The table lists the shear modulus and electron mean free path at 300 K of 9 crystals of space group P3m1 that contain nitrogen, calculated with PBEsol in the unnamed code.

```
crystal     shear modulus (GPa)  electron mean free path at 300 K (nm)
ZrNb2WN4                    173                                   2.48
Ti3NbAl2N2                  121                                   6.16
TiTa3N2                     125                                   6.12
HfNbCN                      165                                  12.91
NbMo2CN2                    216                                   6.32
TaNb2CN2                    208                                   7.91
ZrHfTiN3                    172                                   4.85
Ta3VCN3                     224                                   6.09
Ta2VCN2                     216                                   5.55
```

The shear modulus ranges from 121 GPa for Ti3NbAl2N2 to 224 GPa for Ta3VCN3. There is no obvious connection here between the electron mean free path at 300 K and the shear modulus. Grouping the table shows a mean shear modulus of 139 GPa among the 3 crystals that contain titanium and of 200 GPa among the remainder. For Ti3NbAl2N2 the electron mean free path at 300 K is 6.16 nm and for Ta3VCN3 it is 6.09 nm, almost the same. Their shear modulus, at 121 GPa and 224 GPa, is clearly different. Not all of these crystals have necessarily been made. Such calculations cannot tell which can be, and some exist only on paper.